Below are the Young's modulus, elastic constant C11 and formation energy of 12 crystals that contain aluminium. These were computed, not measured. We used SevenNet-l3i5 as run in SevenNet.

```
crystal            Young's modulus (GPa)  C11 (GPa)  formation energy (eV/atom)
AlTlCdTe4 (I-4)                       29      31.69                      -0.349
Na2AlIn (F-43m)                       23      34.09                      -0.031
V4AlTe8 (F-43m)                       50      61.19                      -0.401
MnAlPb (P4/nmm)                       74     115.70                       0.062
AlP (zinc blende)                    107     120.34                      -0.645
Ti4AlMo2Sn (R-3m)                     65     178.86                      -0.296
Al2Cu2Rh (R3m)                       132     209.89                      -0.242
Sc2AlN3 (R3)                         161     247.34                      -1.572
Nb3AlPtW3 (R3)                       182     286.12                      -0.224
Al4GaBi3O12 (R3)                     198     291.23                      -2.105
ScAl5N6 (R3)                         238     324.03                      -1.463
TiAl4C4 (P-3m1)                      270     331.00                      -0.283
```

A higher elastic constant C11 generally went with a higher Young's modulus. This was a tendency, not a strict rule. Na2AlIn went against this. Its elastic constant C11 was higher than that of AlTlCdTe4 (34.09 GPa against 31.69 GPa). Yet its Young's modulus was lower: 23 GPa against 29 GPa. Of all the crystals, TiAl4C4 reached the highest Young's modulus: 270 GPa. Na2AlIn had the lowest Young's modulus: 23 GPa.